A comparison of maximum zone-centre phonon frequency without LO shift and Fermi velocity across crystals that contain tin

For 12 crystals that contain tin, we collect here the maximum zone-centre phonon frequency without LO shift and Fermi velocity as obtained from PBEsol calculations carried out in VASP 6.6.1.

| crystal | structure | max. phonon at Γ, no LO shift (cm⁻¹) | mean Fermi velocity (×10⁵ m/s) |
|---|---|---|---|
| Ni3Sn | Cu3Au type | 262.13 | 1.50 |
| Co2NiSn | Heusler | 248.73 | 2.20 |
| NiSnC | half-Heusler | 252.87 | 5.17 |
| CaLiSn2 | F-43m | 235.78 | 5.63 |
| GeSnPb2 | P3m1 | 201.06 | 7.51 |
| CuAg2Sn | P3m1 | 196.44 | 9.44 |
| Ga3Sn | Cm | 225.82 | 9.72 |
| LiZnPtSn | F-43m | 329.26 | 9.86 |
| Cd2AgSn | F-43m | 96.81 | 10.50 |
| InAgAuSn | P3m1 | 170.70 | 10.58 |
| Cu2AuSn | F-43m | 152.14 | 10.99 |
| ZnAg2Sn | Heusler | 119.05 | 11.00 |

The Fermi velocity ranges from 1.50 ×10⁵ m/s for Ni3Sn to 11.00 ×10⁵ m/s for ZnAg2Sn. The Fermi velocity and the maximum zone-centre phonon frequency without LO shift broadly move in opposite directions: where the Fermi velocity is higher, the maximum zone-centre phonon frequency without LO shift is usually lower. Among the departures from this tendency is LiZnPtSn. Its Fermi velocity of 9.86 ×10⁵ m/s exceeds the 5.63 ×10⁵ m/s of CaLiSn2, whereas its maximum zone-centre phonon frequency without LO shift (329.26 cm⁻¹) is higher than the 235.78 cm⁻¹ found for CaLiSn2. A similar Fermi velocity does not guarantee a similar maximum zone-centre phonon frequency without LO shift. For Ga3Sn and LiZnPtSn, the Fermi velocities are 9.72 ×10⁵ m/s and 9.86 ×10⁵ m/s, while the maximum zone-centre phonon frequencies without LO shift are 225.82 cm⁻¹ and 329.26 cm⁻¹.